## Crystals that contain zinc: volume per atom and effective hole mass

Here we collect calculated values of the volume per atom and effective hole mass for 15 crystals that contain zinc. Every value comes from PBE calculations run in SIESTA.

| crystal | structure | volume per atom (Å³) | hole mass (mₑ) |
|---|---|---|---|
| MgZn5Hg2Te8 | P3m1 | 32.6 | 0.217 |
| Zn3Cd5Se8 | Cm | 28.0 | 0.203 |
| Zn3Te2Se | P6_3mc | 27.4 | 0.236 |
| Zn3HgSe4 | P3m1 | 25.0 | 0.189 |
| Zn5Cd3S8 | P3m1 | 22.1 | 0.566 |
| ZnGa2S4 | I-4 | 21.9 | 0.469 |
| MgZnGaCuS4 | I-4 | 20.8 | 0.644 |
| Ca2ZnN2 | I4/mmm | 16.3 | 0.764 |
| MgZnGe2O4 | P3m1 | 14.7 | 3.436 |
| MgZnCd2O4 | Pm | 14.6 | 0.442 |
| MgZnCd2O4 | Cm | 14.6 | 0.427 |
| Zn3CdO4 | Amm2 | 14.1 | 0.303 |
| Zn2GeO3 | P3m1 | 13.7 | 2.307 |
| CaZn3O4 | Pm | 13.6 | 0.983 |
| Mg2Zn5CdO8 | R3m | 12.9 | 0.795 |

The largest effective hole mass in the table belongs to MgZnGe2O4, at 3.436 mₑ, and the smallest to Zn3HgSe4, at 0.189 mₑ. There is a tendency, rather than a strict rule, for a larger effective hole mass to accompany a smaller volume per atom. Compare MgZnGaCuS4 with Zn3CdO4. The effective hole mass is 0.644 mₑ for MgZnGaCuS4 and 0.303 mₑ for Zn3CdO4, so MgZnGaCuS4 has the larger effective hole mass, but its volume per atom is larger: 20.8 Å³ against 14.1 Å³.